### Computed ionisation energy and band gap of films with (11-20) faces

Using GPAW 26.7.0 at the PBEsol level, we obtain the ionisation energy and band gap of 6 films with (11-20) faces, listed in the table.

```
crystal,crystal structure,film,ionisation energy (eV),band gap (eV)
BN(11-20),wurtzite,7.6 Å,6.57,3.93
Mg4TeSeS2(11-20),P3m1,4.2 Å,6.22,3.06
VAlC2(11-20),P6_3mc,8.2 Å,4.55,0.43
GaAlN2(11-20),R3m,4.7 Å,5.43,1.43
K2PtC2(11-20),P-3m1,10.2 Å,2.40,0.63
SrCd2SbAs(11-20),–,"9 Å, As at the surface",3.78,0.45
```

Among the crystals, BN(11-20) reaches the largest band gap with 3.93 eV, while VAlC2(11-20) shows the smallest band gap with 0.43 eV. The table shows a tendency for the ionisation energy to increase with the band gap. K2PtC2(11-20) departs from this tendency. Its band gap is larger than that of VAlC2(11-20) (0.63 eV against 0.43 eV), but its ionisation energy is lower (2.40 eV against 4.55 eV).